## Calculated surface energy, electron affinity and band gap of films that contain oxygen

The following table gathers 10 films that contain oxygen. For each of them, the surface energy, electron affinity and band gap were obtained by calculation with PBEsol in VASP.

```
crystal	crystal structure	film	surface energy (J/m²)	electron affinity (eV)	band gap (eV)
TeO2(001)	P4_32_12	11.2 Å	0.221	3.1	3.02
LaAgO2(11-20)	R-3m	3.8 Å	0.640	1.9	2.82
CoAs2O6(10-11)	P-31m	12.1 Å	0.907	5.8	0.29
Ba2LaTaO6(010)	C2/m	12.1 Å	1.095	2.5	2.49
LaLuO3(11-20)	P3m1	7.5 Å	1.119	1.4	2.83
LiBO2(010)	P2_1/c	4.4 Å	1.142	2.1	5.34
SiGeO4(100)	P-42_1m	8.6 Å	1.161	5.4	2.97
InHO2(100)	Pmn2_1	6.6 Å	1.177	5.0	1.73
GaSiO3(11-20)	P-31m	9.4 Å	1.217	4.2	3.27
Y2O3(0001)	R-3c	12.5 Å	1.524	1.1	2.35
```

The surface energy spans a range from 0.221 J/m² for TeO2(001) up to 1.524 J/m² for Y2O3(0001). For the crystals at hand, the electron affinity does not follow the surface energy in any recognisable way. The surface energy of LiBO2(010) (1.142 J/m²) is close to that of SiGeO4(100) (1.161 J/m²). Their electron affinity, however, differs clearly, 2.1 eV against 5.4 eV.